## Sheets that contain molybdenum: mean nearest-neighbour distance, band gap and energy above the bulk

The mean nearest-neighbour distance, band gap and energy above the bulk of 11 sheets that contain molybdenum were obtained from rVV10 calculations run in the unnamed plane-wave code, and the results are tabulated here.

| crystal | form | mean nearest-neighbour distance (Å) | band gap (eV) | energy above the bulk (J/m²) |
|---|---|---|---|---|
| MoTeS | single layer | 2.5342 | 1.250 | 0.43 |
| Mo2Te3S | single layer | 2.5993 | 1.006 | 0.44 |
| MoTeSe | 3 layers | 2.6327 | 0.875 | 0.44 |
| MoS2 | single layer | 2.4346 | 1.597 | 0.45 |
| W2Mo3Se7S3 | 2 layers | 2.5045 | 1.093 | 0.47 |
| MoSe2 | 3 layers | 2.5686 | 0.954 | 0.47 |
| Nb2W2MoS10 | single layer | 2.4457 | 0.000 | 0.49 |
| TaMoSe4 | single layer | 2.5949 | 0.000 | 0.49 |
| NbMoS4 | single layer | 2.4541 | 0.000 | 0.50 |
| ReMoSeS3 | 3 layers | 2.4384 | 0.000 | 0.52 |
| VMoO5 | 2 layers | 1.7330 | 0.000 | 0.68 |

Averaged over the 3 crystals that contain tellurium, the band gap was 1.044 eV. For the rest it was 0.456 eV. Where the band gap was larger, the energy above the bulk was usually lower. The tendency did not hold for W2Mo3Se7S3 and MoTeSe. W2Mo3Se7S3 had a band gap of 1.093 eV and an energy above the bulk of 0.47 J/m², while MoTeSe had 0.875 eV and 0.44 J/m², so the larger band gap came with the higher energy above the bulk.